### Point defects in crystals that contain molybdenum: maximum atomic spin moment and change in volume per atom

The table lists the maximum atomic spin moment and change in volume per atom of 7 point defects in crystals that contain molybdenum. All values were calculated with PBEsol in VASP 6.6.1.

```
crystal,crystal structure,defect,max. spin moment of an atom (μB),change in volume (%)
MnMoB2O6,R-3,"Cr-doped, cell of 40 atoms",4.324,-1.8
Co3Mo,P6_3/mmc,"Mn-doped, cell of 24 atoms",1.850,-1.3
Sr2NiMoO6,I4/m,8.33% N,1.425,-1.2
MoN,P6_3/mmc,6.25% Mn,2.728,-0.7
Rb2MoO4,C2/m,"V-doped, cell of 28 atoms",0.278,-0.7
Co2Mo,I4_1/amd,"Ta-doped, −1.2% biaxial strain in the (001) plane, cell of 24 atoms",0.433,0.4
MoPO5,P4/n,"Sn-doped, cell of 28 atoms",0.591,3.4
```

Of all entries, Sn-doped MoPO5 shows the largest change in volume per atom (3.4 %). The smallest change in volume per atom belongs to Cr-doped MnMoB2O6 (-1.8 %). Sorting by change in volume per atom roughly sorts by maximum atomic spin moment in the opposite direction. The match is not exact. Sn-doped MoPO5 has a larger change in volume per atom than V-doped Rb2MoO4, at 3.4 % against -0.7 %. Yet its maximum atomic spin moment is larger, at 0.591 μB against 0.278 μB.